Calculated Poisson's ratio, volume per atom and density of crystals of space group P4/mmm that contain silicon

We compute the Poisson's ratio, volume per atom and density of 6 crystals of space group P4/mmm that contain silicon with r2SCAN, using the unnamed plane-wave code, and collect the results in the table below.

| crystal | Poisson's ratio | volume per atom (Å³) | density (g/cm³) |
|---|---|---|---|
| V2SiC | 0.286 | 11.65 | 5.061 |
| FeSi2 | 0.209 | 12.22 | 5.072 |
| NiSiGe | 0.359 | 14.17 | 6.227 |
| Nb2SiC | 0.256 | 14.11 | 6.644 |
| CdCo2Si | 0.281 | 12.34 | 8.689 |
| Ta2SiC | 0.261 | 13.98 | 11.938 |

NiSiGe has the highest Poisson's ratio in the table (0.359), and FeSi2 has the lowest Poisson's ratio (0.209). No systematic connection between volume per atom and Poisson's ratio appears in these data. Along the series V2SiC 0.286, Nb2SiC 0.256, Ta2SiC 0.261, only one element changes, moving down a group, but the Poisson's ratio neither rises nor falls throughout.